Below are outward shift of the neighbours, defect formation energy and maximum shift of a host atom of 10 point defects in crystals that contain hafnium, all computed with SevenNet-0 in SevenNet.

```
crystal     crystal structure                                                                  defect  mean outward shift of neighbours (Å)  defect formation energy (eV)  max. shift of a host atom (Å)
ZrHfO4                  P-4m2                                     Hf-on-Zr antisite, cell of 24 atoms                                -0.034                         -0.61                          0.034
Zr3HfO8                  Amm2                       Hf-on-Zr antisite (site 2 of 2), cell of 24 atoms                                -0.037                         -0.60                          0.044
ZrHfSnSe6                   –                              Hf-on-Zr antisite, sheet, cell of 36 atoms                                -0.025                         -0.05                          0.028
HfTiCo2Sb2                R3m                       Hf-on-Sb antisite (4-fold site), cell of 24 atoms                                -0.012                          1.59                          0.075
ZrHf3N4                  Cmmm  Zr vacancy, +0.75% biaxial strain in the (001) plane, cell of 31 atoms                                 0.042                          2.12                          0.060
Hf4Al2CN                P-3m1                              Hf vacancy (next to 3 N), cell of 31 atoms                                 0.117                          2.78                          0.139
ZrHfN2                     Pm                              Hf vacancy (site 3 of 3), cell of 23 atoms                                 0.129                          2.83                          0.145
ZrHfTiN3                 Imm2                               N vacancy (site 1 of 3), cell of 29 atoms                                 0.004                          2.94                          0.063
Ba2Hf7O16                 R-3                               O vacancy (site 1 of 4), cell of 24 atoms                                 0.002                          7.36                          0.059
Hf3TiO8                 I-42m                              Hf vacancy (8-fold site), cell of 23 atoms                                 0.220                         16.03                          0.470
```

By and large, the crystals with the larger outward shift of the neighbours are also those with the larger maximum shift of a host atom. Compare the Hf-on-Zr antisite in ZrHfSnSe6 with the Hf-on-Zr antisite in Zr3HfO8. With -0.025 Å, the Hf-on-Zr antisite in ZrHfSnSe6 has the larger outward shift of the neighbours (against -0.037 Å), yet its maximum shift of a host atom of 0.028 Å is smaller than the 0.044 Å of the Hf-on-Zr antisite in Zr3HfO8. A further exception is the Zr vacancy in ZrHf3N4 against the Hf-on-Sb antisite in HfTiCo2Sb2: its outward shift of the neighbours is larger (0.042 Å against -0.012 Å), but its maximum shift of a host atom is smaller (0.060 Å against 0.075 Å). Of all entries, the Hf vacancy in Hf3TiO8 has the largest outward shift of the neighbours (0.220 Å) and the Hf-on-Zr antisite in Zr3HfO8 the smallest (-0.037 Å).